Each row of the table is one of 8 films with (100) faces. The band gap, electron affinity and mean nearest-neighbour distance are given for each. The calculations used optB88-vdW and were run in CP2K.

| crystal | crystal structure | film | band gap (eV) | electron affinity (eV) | mean nearest-neighbour distance (Å) |
|---|---|---|---|---|---|
| NaBF4(100) | Cmcm | 3.4 Å | 7.62 | 1.819 | 1.5641 |
| ZrO2(100) | P4_2/nmc | 8.9 Å | 2.99 | 2.596 | 2.0740 |
| TiO2(100) | I4_1/amd | 3.8 Å | 2.59 | 5.139 | 1.8455 |
| HfNF(100) | Pmn2_1 | 8.3 Å | 2.03 | 2.526 | 2.0173 |
| HfSnO4(100) | Cmmm | 13.5 Å | 1.27 | 6.512 | 2.0338 |
| SrS3(100) | Aea2 | 13.5 Å | 0.94 | 3.794 | 2.3355 |
| Sc2GeTe2Se2(100) | Imm2 | 8.5 Å | 0.61 | 4.298 | 2.6872 |
| RbAuI3(100) | C2/m | 11.7 Å | 0.53 | 4.658 | 2.9039 |

The mean nearest-neighbour distance and the band gap tend to move in opposite directions in this table. A crystal with a larger mean nearest-neighbour distance will most often have a smaller band gap. A few may break the pattern. Not every pair follows the trend. For ZrO2(100) the mean nearest-neighbour distance is 2.0740 Å and the band gap is 2.99 eV. For HfNF(100) they are 2.0173 Å and 2.03 eV. So ZrO2(100) has the larger mean nearest-neighbour distance, but its band gap is larger.